## Table of band gap, lattice parameter b and formation energy for crystals of space group Amm2 that contain selenium

Using VASP 6.6.1 with r2SCAN+rVV10, I obtained band gap, lattice parameter b and formation energy for 6 crystals of space group Amm2 that contain selenium. These are listed in the table.

```
crystal	band gap (eV)	b (Å)	formation energy (eV/atom)
SnPbSe2	0.60	4.2706	-0.5510
Pb2SeS	1.16	4.2127	-0.6604
SnPbSeS	0.80	4.2015	-0.5578
Sn2SeS	0.35	4.1712	-0.4871
Ge2SeS	0.54	3.9336	-0.2001
Cd2SeS	0.28	3.8062	-0.5701
```

Of all the crystals, SnPbSe2 has the largest lattice parameter b, at 4.2706 Å, and Cd2SeS has the smallest, at 3.8062 Å. Crystals with a larger lattice parameter b mostly have a larger band gap as well.

An exception is SnPbSe2: its lattice parameter b (4.2706 Å) is larger than that of Pb2SeS (4.2127 Å), yet its band gap (0.60 eV) is smaller than that of Pb2SeS (1.16 eV). The lattice parameter b hardly separates Pb2SeS from SnPbSeS (4.2127 Å against 4.2015 Å). The band gap, however, does: 1.16 eV for Pb2SeS, 0.80 eV for SnPbSeS.